### Table of shear modulus and mean nearest-neighbour distance, crystals of space group R3m

Calculation setup: Stillinger-Weber, code LAMMPS 22 Jul 2025. The table gives shear modulus and mean nearest-neighbour distance for 15 crystals of space group R3m.

```
crystal	shear modulus (GPa)	mean nearest-neighbour distance (Å)
ZnHg4Te4Se	16.1	2.70
Hg2TeS	16.1	2.60
Zn4CdTe4Se	21.9	2.60
Zn6CdTe5Se2	24.4	2.57
Zn4HgTe2Se3	25.4	2.52
Cd2TeS	26.2	2.61
Zn7Se2S5	28.2	2.36
CdHgSeS	28.4	2.55
ZnCd3TeSe3	28.8	2.57
Cd8TeSe4S3	32.4	2.58
Zn2Cd2TeSe2S	32.5	2.51
Zn5Te3S2	34.0	2.47
Zn4Cd3Se3S4	36.2	2.43
Zn2TeS	36.5	2.44
ZnCdSeS	37.6	2.43
```

The substitution series Zn2TeS 36.5 GPa, Cd2TeS 26.2 GPa, Hg2TeS 16.1 GPa shows shear modulus falling with every step down the group. As mean nearest-neighbour distance goes up, shear modulus mostly goes down: entries with a larger mean nearest-neighbour distance usually show a lower shear modulus. Compare Cd8TeSe4S3 with Zn4HgTe2Se3: mean nearest-neighbour distance 2.58 Å against 2.52 Å, so Cd8TeSe4S3 has the larger mean nearest-neighbour distance. Its shear modulus, 32.4 GPa, is still higher than the 25.4 GPa of Zn4HgTe2Se3. The mean nearest-neighbour distance of Hg2TeS (2.60 Å) is close to that of Cd2TeS (2.61 Å). Their shear modulus values, 16.1 GPa and 26.2 GPa, are not. Mean shear modulus: 21.5 GPa for the 4 crystals that contain mercury, 30.8 GPa for the remaining ones.